Nitrogen vacancies: outward shift of the neighbours and maximum shift of a host atom

Each row is one of 8 nitrogen vacancies. The columns hold outward shift of the neighbours and maximum shift of a host atom. The values come from SevenNet-l3i5 calculations run in SevenNet.

| crystal | crystal structure | defect | mean outward shift of neighbours (Å) | max. shift of a host atom (Å) |
|---|---|---|---|---|
| SiGe5N8 | Pm | N vacancy (site 5 of 8), cell of 27 atoms | -0.158 | 0.234 |
| SiGe3Sn2N8 | C2 | N vacancy (site 2 of 4), cell of 27 atoms | -0.145 | 0.351 |
| Al2GaN3 | P3m1 | N vacancy (next to 1 Al and 3 Ga), cell of 23 atoms | -0.133 | 0.190 |
| Ti3TlN | Pm-3m | N vacancy, cell of 34 atoms | 0.001 | 0.021 |
| Sc4InN5 | C2/m | N vacancy (next to 2 In and 4 Sc), cell of 29 atoms | 0.033 | 0.166 |
| AlGa2In3N6 | P3m1 | N vacancy (site 4 of 6), cell of 35 atoms | 0.059 | 0.442 |
| Sc3InN4 | C2/m | N vacancy (next to 6 Sc), cell of 31 atoms | 0.130 | 0.151 |
| Y3AlN4 | P-43m | N vacancy, cell of 31 atoms | 0.393 | 0.393 |

The maximum shift of a host atom ranges from 0.021 Å for the N vacancy in Ti3TlN to 0.442 Å for the N vacancy in AlGa2In3N6. The outward shift of the neighbours does not follow the maximum shift of a host atom in any clear way here.